### Calculated lattice parameter b, band gap and lattice parameter a for crystals of space group C222 that contain oxygen

The table gives lattice parameter b, band gap and lattice parameter a for 9 crystals of space group C222 that contain oxygen, calculated with PBE in Quantum ESPRESSO.

\begin{tabular}{lrrr}
\hline
crystal & b (Å) & band gap (eV) & a (Å) \\
\hline
HfNb2O6 & 10.6777 & 0.000 & 5.7855 \\
Ti2GeO6 & 9.7604 & 3.700 & 5.6986 \\
ZrHf2TiO8 & 10.4491 & 3.002 & 5.5908 \\
ZrHfTi2O8 & 10.2049 & 2.229 & 5.5419 \\
Ti3NbO8 & 9.7246 & 0.000 & 5.4656 \\
HfTi3O8 & 9.9695 & 2.275 & 5.4412 \\
ZrGe3O8 & 9.6914 & 2.321 & 5.3925 \\
ZrSi2O6 & 9.9679 & 5.062 & 5.2123 \\
TiC2O6 & 9.0310 & 2.725 & 4.2880 \\
\hline
\end{tabular}

Crystals with a larger lattice parameter a mostly have a larger lattice parameter b as well. An exception is Ti2GeO6. Its lattice parameter a, 5.6986 Å, is larger than that of ZrHfTi2O8, 5.5419 Å, but its lattice parameter b, 9.7604 Å, is smaller than the 10.2049 Å of ZrHfTi2O8.

Ti3NbO8 and ZrSi2O6 are also an exception: Ti3NbO8 has the larger lattice parameter a (5.4656 Å against 5.2123 Å), yet its lattice parameter b is smaller (9.7246 Å against 9.9679 Å). At the ends of the lattice parameter a range stand TiC2O6, with 4.2880 Å, and HfNb2O6, with 5.7855 Å. For the 4 crystals that contain hafnium, the lattice parameter a averages 5.5899 Å. The remaining crystals average 5.2114 Å.

With PBE, calculated band gaps usually come out smaller than measured.